The table below holds 16 crystals of space group F-43m. Its columns give the density and transverse speed of sound. The values come from calculations with MACE-MPA-0+D3(BJ) in MACE.

```
crystal     density (g/cm³)  transverse speed of sound (km/s)
TiSiO4                  1.9                              3.73
SiGeO4                  2.4                              4.19
SnSiO4                  2.6                              3.10
ZnWO4                   3.2                              1.54
CsRbMnF6                3.8                              1.92
MgSc4ZnO8               3.9                              4.29
MgZnAl4O8               4.0                              5.01
Mg4SiSnO8               4.2                              4.51
CsRbSnBr6               4.3                              1.25
Sc4ZnCdO8               4.6                              3.58
Mg4HfSiO8               4.8                              3.86
KNaNbBiO6               5.5                              3.73
BaSrZrTiO6              5.6                              4.09
Zn4SiSnO8               5.8                              2.84
BaSrZrPdO6              6.3                              3.38
BaSrHfTiO6              6.8                              3.90
```

In this table, knowing the transverse speed of sound of a crystal tells us little about its density. For Mg4HfSiO8 and BaSrHfTiO6, the transverse speed of sound nearly matches, at 3.86 km/s and 3.90 km/s. The density clearly does not, at 4.8 g/cm³ and 6.8 g/cm³.